# Survey of volume per atom and lattice parameter b across crystals of space group Pbcm that contain nitrogen

Calculations with PBEsol in VASP 6.6.1 provided the volume per atom and lattice parameter b of 8 crystals of space group Pbcm that contain nitrogen, which are presented in the following table.

| crystal | volume per atom (Å³) | b (Å) |
|---|---|---|
| NaCSN | 17.48 | 5.648 |
| KCNO | 15.96 | 6.077 |
| RbC2N3 | 17.86 | 6.537 |
| KCSN | 20.50 | 6.570 |
| KSeCN | 22.09 | 6.697 |
| RbCSN | 22.76 | 6.769 |
| KTeCN | 24.88 | 6.856 |
| CsCSN | 25.81 | 7.003 |

In the majority of cases, the crystals of larger lattice parameter b are also those of larger volume per atom. An exception is KCNO. Its lattice parameter b (6.077 Å) is larger than that of NaCSN (5.648 Å), yet its volume per atom, 15.96 Å³, is smaller than the 17.48 Å³ of NaCSN. Along the series NaCSN 17.48 Å³, KCSN 20.50 Å³, RbCSN 22.76 Å³, CsCSN 25.81 Å³, in which one element moves down a group of the periodic table, the volume per atom rises at each step. CsCSN shows the largest volume per atom in the set, 25.81 Å³, while the smallest volume per atom, 15.96 Å³, is found for KCNO.